The following table summarises the change in volume per atom and distance to the site's neighbours obtained so far for 9 point defects in crystals that contain germanium. Every value comes from a calculation with PBE, run in VASP 6.6.1.

\begin{tabular}{lrrrr}
\hline
crystal & crystal structure & defect & change in volume (\%) & mean distance to neighbours (Å) \\
\hline
Si5GeC4 & Cm & Bi-doped, cell of 30 atoms & 4.49 & 2.3129 \\
SiGe2Sn3N8 & Imm2 & Bi-doped, cell of 28 atoms & 4.60 & 2.3138 \\
GeSeS & Cc & 25\% Ga & -3.71 & 2.3896 \\
Si14GeSn & P-42m & As-doped, cell of 32 atoms & 0.20 & 2.4577 \\
SiGe5 & Cm & 25\% Ga, +1.5\% biaxial strain in the (11-20) plane & -0.08 & 2.4820 \\
SiGe & P-6m2 & Sb-doped, cell of 36 atoms & 2.03 & 2.6405 \\
Si3Ge4Sn & Amm2 & Bi-doped, cell of 32 atoms & 2.96 & 2.7535 \\
Ge4Sn & I-4m2 & 12.5\% Sb & 7.22 & 2.8014 \\
Zr4Co7Ge6 & Im-3m & 12.5\% Hf & -0.21 & 2.8020 \\
\hline
\end{tabular}

Among these crystals, Ge4Sn with 12.5% Sb has the largest change in volume per atom, at 7.22 %, while GeSeS with 25% Ga has the smallest, at -3.71 %. The distance to the site's neighbours and the change in volume per atom do not appear to be connected in any clear way for these crystals. The change in volume per atom of Ge4Sn with 12.5% Sb and of Zr4Co7Ge6 with 12.5% Hf differs clearly (7.22 % and -0.21 %) even though their distance to the site's neighbours is nearly identical (2.8014 Å and 2.8020 Å).